**Computed band gap and volume per atom in a set of crystals that contain oxygen**

For 6 crystals that contain oxygen, the band gap and volume per atom were calculated with PBE, using Quantum ESPRESSO. The results are given in the following table. The mean atomic mass in the table is not a result of the calculations. It follows directly from the chemical formula.

| crystal | structure | band gap (eV) | volume per atom (Å³) | mean atomic mass (u) |
|---|---|---|---|---|
| Sr2HfTiO6 | Fm-3m | 2.529 | 13.204 | 49.8 |
| Pt2O | CdI2 type | 0.000 | 13.626 | 135.4 |
| La2VMnO6 | P4/mmm | 0.000 | 11.906 | 48.0 |
| Lu4ZrSe4O4 | C2/m | 0.619 | 18.759 | 90.1 |
| LaLuAl2O6 | R3 | 5.105 | 10.732 | 46.4 |
| Cu7AgO4 | C2/m | 0.511 | 13.844 | 51.4 |

Of all entries, Lu4ZrSe4O4 has the largest volume per atom (18.759 Å³) and LaLuAl2O6 the smallest (10.732 Å³). In general, the mean atomic mass is higher where the volume per atom is larger. Compared with Pt2O, Lu4ZrSe4O4 has a larger volume per atom, 18.759 Å³ against 13.626 Å³. Its mean atomic mass, however, is lower: 90.1 u against 135.4 u.